**Minimum direct gaps of crystals of three elements: calculated values**

In the table, calculated values of the minimum direct gaps are given for 11 crystals of three elements. The calculations were performed with SIESTA at the PBE level. The calculations were based on structures relaxed in advance with PBE+D3(BJ). The mean atomic mass is not a result of the calculations but follows directly from the chemical formula.

| crystal | structure | minimum direct gap (eV) | mean atomic mass (u) |
|---|---|---|---|
| AlB3N4 | Imm2 | 2.8 | 14 |
| VOF3 | Pnc2 | 2.2 | 25 |
| TiPtS4 | P2/m | 0.3 | 62 |
| HfSn2S6 | R-3 | 0.9 | 68 |
| WMoS4 | P-6m2 | 1.5 | 68 |
| WMoS4 | C2/m | 1.6 | 68 |
| ZrHf2S6 | P-31m | 1.5 | 71 |
| Sn4Se3S5 | Cm | 0.9 | 73 |
| Hf3SeS5 | P3m1 | 1.4 | 86 |
| HfIN | R-3m | 2.2 | 106 |
| Bi2I3Br3 | Cm | 2.3 | 130 |

- Among the crystals listed, the minimum direct gap is largest for AlB3N4, at 2.8 eV, and smallest for TiPtS4, at 0.3 eV.
- The minimum direct gap and the mean atomic mass appear to be unrelated within this set.
- A mean minimum direct gap of 1.2 eV is obtained for the 7 crystals that contain sulfur, compared with 2.4 eV for the rest.